**Data for crystals that contain indium: mean nearest-neighbour distance, density and band gap**

This table contains calculated mean nearest-neighbour distance, density and band gap for 9 crystals that contain indium. Method: r2SCAN. Code: VASP 6.6.1. Mean atomic masses are derived from the formulas, not from the calculations.

```json
[
  {"crystal": "Na2GaIn", "structure": "F-43m", "mean nearest-neighbour distance (Å)": 3.058, "density (g/cm³)": 4.3, "band gap (eV)": 0.000, "mean atomic mass (u)": 57.6},
  {"crystal": "Al3InSb2As2", "structure": "Pmm2", "mean nearest-neighbour distance (Å)": 2.559, "density (g/cm³)": 4.5, "band gap (eV)": 0.847, "mean atomic mass (u)": 73.6},
  {"crystal": "MgAlInO4", "structure": "R3m", "mean nearest-neighbour distance (Å)": 1.938, "density (g/cm³)": 4.9, "band gap (eV)": 3.303, "mean atomic mass (u)": 32.9},
  {"crystal": "In4SbAsP2", "structure": "P-42m", "mean nearest-neighbour distance (Å)": 2.623, "density (g/cm³)": 5.2, "band gap (eV)": 0.171, "mean atomic mass (u)": 89.7},
  {"crystal": "Al4GaIn3N8", "structure": "Cm", "mean nearest-neighbour distance (Å)": 1.936, "density (g/cm³)": 5.3, "band gap (eV)": 1.302, "mean atomic mass (u)": 39.6},
  {"crystal": "AlGa2In2Sb5", "structure": "Imm2", "mean nearest-neighbour distance (Å)": 2.708, "density (g/cm³)": 5.3, "band gap (eV)": 0.337, "mean atomic mass (u)": 100.5},
  {"crystal": "In4Bi3Sb", "structure": "P-43m", "mean nearest-neighbour distance (Å)": 2.885, "density (g/cm³)": 6.6, "band gap (eV)": 0.000, "mean atomic mass (u)": 151.0},
  {"crystal": "InAuSn", "structure": "Cm", "mean nearest-neighbour distance (Å)": 2.860, "density (g/cm³)": 9.7, "band gap (eV)": 0.000, "mean atomic mass (u)": 143.5},
  {"crystal": "InAu2Pd", "structure": "P3m1", "mean nearest-neighbour distance (Å)": 2.783, "density (g/cm³)": 14.0, "band gap (eV)": 0.000, "mean atomic mass (u)": 153.8}
]
```

Na2GaIn has the largest mean nearest-neighbour distance in the table, 3.058 Å. The smallest is that of Al4GaIn3N8, 1.936 Å. A larger band gap mostly goes with a smaller mean nearest-neighbour distance in these crystals. The trend does not hold for MgAlInO4 relative to Al4GaIn3N8: band gap 3.303 eV against 1.302 eV, mean nearest-neighbour distance 1.938 Å against 1.936 Å. The crystal with the larger band gap thus has the larger mean nearest-neighbour distance.